Formation energy, density and mean nearest-neighbour distance of crystals of space group R-3m

This section reports the formation energy, density and mean nearest-neighbour distance of 14 crystals of space group R-3m. The values were computed at the PBE+D3(BJ) level using the unnamed plane-wave code. The mean atomic mass is not a calculated result. It follows directly from the chemical formula.

<table>
<tr><th>crystal</th><th>mean atomic mass (u)</th><th>formation energy (eV/atom)</th><th>density (g/cm³)</th><th>mean nearest-neighbour distance (Å)</th></tr>
<tr><td>Nb2Mo2O11</td><td>37</td><td>-2.2697</td><td>3.910</td><td>1.812</td></tr>
<tr><td>VS2</td><td>38</td><td>-0.9859</td><td>3.864</td><td>2.332</td></tr>
<tr><td>Ta2Mo2O11</td><td>49</td><td>-2.3756</td><td>5.145</td><td>1.812</td></tr>
<tr><td>SnSb2O4</td><td>61</td><td>-0.8894</td><td>6.345</td><td>2.336</td></tr>
<tr><td>AlAuCl4</td><td>61</td><td>-0.5592</td><td>4.763</td><td>2.577</td></tr>
<tr><td>Al2TeSe2</td><td>68</td><td>-0.6280</td><td>4.956</td><td>2.562</td></tr>
<tr><td>Sb2S3</td><td>68</td><td>-0.3480</td><td>4.767</td><td>2.706</td></tr>
<tr><td>AlAuBr4</td><td>91</td><td>-0.4953</td><td>5.995</td><td>2.719</td></tr>
<tr><td>Bi3SbS6</td><td>94</td><td>-0.4504</td><td>6.242</td><td>2.734</td></tr>
<tr><td>As8Te9</td><td>103</td><td>-0.0011</td><td>6.535</td><td>2.827</td></tr>
<tr><td>InAuBr4</td><td>105</td><td>-0.4911</td><td>6.269</td><td>2.828</td></tr>
<tr><td>Sb2Te2Se</td><td>116</td><td>-0.1924</td><td>6.457</td><td>2.986</td></tr>
<tr><td>Bi4Te2Se</td><td>167</td><td>-0.2181</td><td>8.554</td><td>3.067</td></tr>
<tr><td>Bi4Te3</td><td>174</td><td>-0.1689</td><td>8.539</td><td>3.101</td></tr>
</table>

The formation energy ranges from -2.3756 eV/atom for Ta2Mo2O11 to -0.0011 eV/atom for As8Te9. Crystals with a larger mean nearest-neighbour distance tend to have a higher formation energy as well. The tendency does not hold for Bi4Te2Se and As8Te9. Of the two, Bi4Te2Se has the larger mean nearest-neighbour distance, at 3.067 Å compared with 2.827 Å. Its formation energy, however, is lower: -0.2181 eV/atom compared with -0.0011 eV/atom.